Density of states near the Fermi level, outward shift of the neighbours, maximum shift of a host atom and defect formation energy in a set of point defects in crystals that contain hafnium

Calculations with rVV10, performed in the unnamed plane-wave code, provide the density of states near the Fermi level, outward shift of the neighbours, maximum shift of a host atom and defect formation energy of the 8 point defects in crystals that contain hafnium tabulated below.

<table>
<tr><th>crystal</th><th>crystal structure</th><th>defect</th><th>DOS within 0.4 eV of the Fermi level (states/eV per atom)</th><th>mean outward shift of neighbours (Å)</th><th>max. shift of a host atom (Å)</th><th>defect formation energy (eV)</th></tr>
<tr><td>Zr2HfNbTe8</td><td>C2/m</td><td>Te vacancy (site 2 of 4), cell of 23 atoms</td><td>0.489</td><td>0.4</td><td>0.57</td><td>2.6</td></tr>
<tr><td>Hf3TaTeSe7</td><td>P3m1</td><td>Se vacancy (site 5 of 7), cell of 35 atoms</td><td>0.426</td><td>0.3</td><td>0.33</td><td>3.6</td></tr>
<tr><td>HfPtTe2Se2</td><td>P3m1</td><td>Hf vacancy, cell of 23 atoms</td><td>0.416</td><td>0.0</td><td>0.12</td><td>4.0</td></tr>
<tr><td>ZrHfTe2Se2</td><td>P2/m</td><td>Zr vacancy, cell of 23 atoms</td><td>0.384</td><td>0.1</td><td>0.41</td><td>4.9</td></tr>
<tr><td>Hf2Te3S</td><td>C2/m</td><td>Hf-on-Te antisite (site 2 of 3), cell of 36 atoms</td><td>0.380</td><td>0.0</td><td>0.38</td><td>3.7</td></tr>
<tr><td>Hf4TiSe10</td><td>P-3m1</td><td>Se vacancy (site 1 of 5), cell of 44 atoms</td><td>0.350</td><td>0.3</td><td>0.33</td><td>3.5</td></tr>
<tr><td>Hf2TaSnS8</td><td>P3m1</td><td>S vacancy (site 7 of 8), cell of 47 atoms</td><td>0.325</td><td>0.0</td><td>0.05</td><td>4.2</td></tr>
<tr><td>Hf5Te3Se7</td><td>P3m1</td><td>Se vacancy (site 7 of 7), cell of 59 atoms</td><td>0.264</td><td>0.0</td><td>0.05</td><td>3.9</td></tr>
</table>

- The density of states near the Fermi level ranges from 0.264 states/eV per atom for the Se vacancy in Hf5Te3Se7 to 0.489 states/eV per atom for the Te vacancy in Zr2HfNbTe8.
- Ordering the crystals by density of states near the Fermi level shows that the maximum shift of a host atom mostly follows. Those with a higher density of states near the Fermi level usually have a larger maximum shift of a host atom.
- The trend does not hold for all pairs. The density of states near the Fermi level of the Se vacancy in Hf3TaTeSe7 is higher than that of the Zr vacancy in ZrHfTe2Se2 (0.426 states/eV per atom against 0.384 states/eV per atom), but its maximum shift of a host atom is smaller (0.33 Å against 0.41 Å).

All defects considered are neutral. Their energies refer to atoms exchanged with the pure elements.